We calculated the minimum direct gaps of 12 crystals that contain titanium with PBE0. The runs were done in the unnamed code. The table shows the results. Before these calculations, the structures were relaxed with PBE. The calculations do not give the mean atomic mass. The formula does.

| crystal | structure | minimum direct gap (eV) | mean atomic mass (u) |
|---|---|---|---|
| TiWO5 | I4mm | 2.7 | 45 |
| Ba2TiSnO6 | P4mm | 5.1 | 54 |
| NaCa2LaTi4O12 | P-42m | 4.1 | 31 |
| Ba2HfTiO6 | P4mm | 4.8 | 60 |
| Mg2TiO4 | spinel | 7.0 | 23 |
| Ba2TiPbO6 | P4mm | 3.3 | 63 |
| Sr2TiSnO6 | P4/mmm | 4.5 | 44 |
| BaTiO3 | P4mm | 4.6 | 47 |
| Ba2TiSnO6 | Pmm2 | 4.4 | 54 |
| TiO2 | rutile | 4.1 | 27 |
| Ba2NaLaTi4O12 | P4/mmm | 4.0 | 41 |
| HfTi3O8 | Pm | 5.4 | 38 |

The mean atomic mass varies without a clear pattern as the minimum direct gap changes. The minimum direct gap ranges from 2.7 eV for TiWO5 to 7.0 eV for Mg2TiO4.